## Change in volume per atom, distance to the site's neighbours and maximum gap near the Fermi level across a set of point defects in crystals that contain niobium

The following table summarises calculated change in volume per atom, distance to the site's neighbours and maximum gap near the Fermi level for 8 point defects in crystals that contain niobium, obtained with r2SCAN in the unnamed code.

| crystal | crystal structure | defect | change in volume (%) | mean distance to neighbours (Å) | max. gap near the Fermi level (eV) |
|---|---|---|---|---|---|
| NbGaO4 | C2/m | 25% Zn | 0.96 | 2.0403 | 3.5 |
| Ca2Nb2O7 | Fd-3m | Sn-doped, cell of 44 atoms | 0.15 | 2.0418 | 2.7 |
| NbAu3Te4 | P-43m | Se-doped, cell of 32 atoms | -0.63 | 2.5953 | 1.2 |
| NbInO4 | P2/c | Ge-doped, cell of 24 atoms | -2.74 | 2.0248 | 3.1 |
| KNbO3 | Amm2 | 16.7% S | 14.36 | 2.4317 | 1.3 |
| TaNbO5 | Pm | Cl-doped, cell of 28 atoms | 0.93 | 2.4319 | 2.4 |
| Li2TaNbO6 | R3 | Ti-doped, cell of 40 atoms | -0.51 | 1.9768 | 3.8 |
| NbSbO4 | Pna2_1 | 25% Sn | -0.12 | 2.1770 | 1.2 |

The distance to the site's neighbours and the maximum gap near the Fermi level broadly move in opposite directions. Where the distance to the site's neighbours is larger, the maximum gap near the Fermi level is usually smaller. A counterexample is provided by Cl-doped TaNbO5, whose distance to the site's neighbours of 2.4319 Å is larger than the 2.1770 Å of NbSbO4 with 25% Sn, while its maximum gap near the Fermi level of 2.4 eV is larger than that of NbSbO4 with 25% Sn, which is 1.2 eV. Comparing KNbO3 with 16.7% S with Cl-doped TaNbO5 is instructive here: their distance to the site's neighbours differs only slightly, 2.4317 Å against 2.4319 Å, while their maximum gap near the Fermi level is clearly different, 1.3 eV against 2.4 eV.